**Calculated density, formation energy and minimum direct gap for crystals that contain aluminium**

Values of density, formation energy and minimum direct gap for 6 crystals that contain aluminium follow. They were calculated with r2SCAN+D4 in the unnamed code.

```json
[
  {"crystal": "Al2In3Sb5 (I-4m2)", "density (g/cm³)": 5.156, "formation energy (eV/atom)": -0.215, "minimum direct gap (eV)": 0.8},
  {"crystal": "Al2In3As5 (I-4m2)", "density (g/cm³)": 4.968, "formation energy (eV/atom)": -0.454, "minimum direct gap (eV)": 0.9},
  {"crystal": "AlGaAsP (Cm)", "density (g/cm³)": 3.939, "formation energy (eV/atom)": -0.575, "minimum direct gap (eV)": 2.1},
  {"crystal": "Al2GaAs2P (P3m1)", "density (g/cm³)": 3.865, "formation energy (eV/atom)": -0.590, "minimum direct gap (eV)": 1.9},
  {"crystal": "GaAlP2 (I-42d)", "density (g/cm³)": 3.259, "formation energy (eV/atom)": -0.627, "minimum direct gap (eV)": 1.9},
  {"crystal": "Sr3Al2O6 (I4/mmm)", "density (g/cm³)": 4.868, "formation energy (eV/atom)": -3.214, "minimum direct gap (eV)": 2.8}
]
```

Formation energy and density tend to rise together. Al2GaAs2P is an exception: its formation energy is higher than that of Sr3Al2O6 (−0.590 eV/atom against −3.214 eV/atom), yet its density is lower (3.865 g/cm³ against 4.868 g/cm³).